The table lists the Young's modulus and Debye temperature of 12 crystals of space group Pm-3m that contain germanium, calculated with PET-OMAD-S in UPET 0.3.1.

```json
[
  {"crystal": "GePb3Se4", "Young's modulus (GPa)": 61, "elastic Debye temperature (K)": 193},
  {"crystal": "Mg8GeSn3", "Young's modulus (GPa)": 62, "elastic Debye temperature (K)": 303},
  {"crystal": "Mg8GePb3", "Young's modulus (GPa)": 64, "elastic Debye temperature (K)": 262},
  {"crystal": "Ge", "Young's modulus (GPa)": 70, "elastic Debye temperature (K)": 255},
  {"crystal": "Ge3PbSe4", "Young's modulus (GPa)": 74, "elastic Debye temperature (K)": 243},
  {"crystal": "Si4GeSn3", "Young's modulus (GPa)": 77, "elastic Debye temperature (K)": 282},
  {"crystal": "Mg8Ge3Sn", "Young's modulus (GPa)": 78, "elastic Debye temperature (K)": 363},
  {"crystal": "Mg8Ge3Pb", "Young's modulus (GPa)": 78, "elastic Debye temperature (K)": 339},
  {"crystal": "Mg8SiGe3", "Young's modulus (GPa)": 89, "elastic Debye temperature (K)": 428},
  {"crystal": "Si4Ge3Sn", "Young's modulus (GPa)": 92, "elastic Debye temperature (K)": 332},
  {"crystal": "Sc3GaGe", "Young's modulus (GPa)": 99, "elastic Debye temperature (K)": 369},
  {"crystal": "Ca3GeN", "Young's modulus (GPa)": 103, "elastic Debye temperature (K)": 432}
]
```

Of all entries, Ca3GeN has the highest Young's modulus (103 GPa). The lowest belongs to GePb3Se4 (61 GPa). Crystals with a higher Debye temperature mostly have a higher Young's modulus as well. The tendency does not hold for Mg8GeSn3 and Ge3PbSe4. Although Mg8GeSn3 has the higher Debye temperature, 303 K against 243 K, its Young's modulus of 62 GPa is lower than the 74 GPa of Ge3PbSe4. Averaged over the 4 crystals that contain lead, the Young's modulus is 69 GPa. Over the remaining crystals it is 84 GPa.